**Computed elastic constant C13, elastic constant C33 and minimum optical phonon frequency for crystals of space group P4/mmm**

Below are 16 crystals of space group P4/mmm with their elastic constant C13, elastic constant C33 and minimum optical phonon frequency. We computed them with PBEsol, using VASP.

```json
[
  {"crystal": "BaZrAl2O6", "C13 (GPa)": 110.89, "C33 (GPa)": 354.5, "min. optical phonon at Γ (cm⁻¹)": -254.9},
  {"crystal": "LiAgSe", "C13 (GPa)": 15.63, "C33 (GPa)": 195.6, "min. optical phonon at Γ (cm⁻¹)": -66.7},
  {"crystal": "Zr2NiPd", "C13 (GPa)": 152.23, "C33 (GPa)": 165.1, "min. optical phonon at Γ (cm⁻¹)": 51.0},
  {"crystal": "ZrTaGe2", "C13 (GPa)": 38.47, "C33 (GPa)": 355.7, "min. optical phonon at Γ (cm⁻¹)": 69.8},
  {"crystal": "Ti2TaRu3", "C13 (GPa)": 184.59, "C33 (GPa)": 389.7, "min. optical phonon at Γ (cm⁻¹)": 95.6},
  {"crystal": "AgPd2Sn", "C13 (GPa)": 145.30, "C33 (GPa)": 182.2, "min. optical phonon at Γ (cm⁻¹)": 98.1},
  {"crystal": "K2PdF4", "C13 (GPa)": 13.11, "C33 (GPa)": 41.6, "min. optical phonon at Γ (cm⁻¹)": 101.9},
  {"crystal": "TaWGe4", "C13 (GPa)": 91.91, "C33 (GPa)": 374.7, "min. optical phonon at Γ (cm⁻¹)": 119.5},
  {"crystal": "HgPd", "C13 (GPa)": 137.17, "C33 (GPa)": 169.1, "min. optical phonon at Γ (cm⁻¹)": 125.7},
  {"crystal": "NbPtMo2", "C13 (GPa)": 225.68, "C33 (GPa)": 299.2, "min. optical phonon at Γ (cm⁻¹)": 137.6},
  {"crystal": "NbCoRu2", "C13 (GPa)": 234.30, "C33 (GPa)": 389.2, "min. optical phonon at Γ (cm⁻¹)": 144.5},
  {"crystal": "CdCu", "C13 (GPa)": 106.30, "C33 (GPa)": 110.9, "min. optical phonon at Γ (cm⁻¹)": 164.0},
  {"crystal": "MgScHC", "C13 (GPa)": 34.32, "C33 (GPa)": 305.3, "min. optical phonon at Γ (cm⁻¹)": 178.9},
  {"crystal": "TiMoCN", "C13 (GPa)": 127.96, "C33 (GPa)": 748.6, "min. optical phonon at Γ (cm⁻¹)": 188.6},
  {"crystal": "Zr2CN", "C13 (GPa)": 108.91, "C33 (GPa)": 541.3, "min. optical phonon at Γ (cm⁻¹)": 215.9},
  {"crystal": "TaAl", "C13 (GPa)": 115.80, "C33 (GPa)": 236.6, "min. optical phonon at Γ (cm⁻¹)": 218.0}
]
```

There is no clear trend between elastic constant C33 and minimum optical phonon frequency among these crystals. The elastic constant C33 of BaZrAl2O6 is 354.5 GPa, close to the 355.7 GPa of ZrTaGe2. Yet the minimum optical phonon frequency is −254.9 cm⁻¹ for BaZrAl2O6 and 69.8 cm⁻¹ for ZrTaGe2.

Read negative frequencies in the table as imaginary ones. If one occurs, the structure is not stable in this form. Some of these crystals exist only on paper. The calculations do not show whether they can all be made.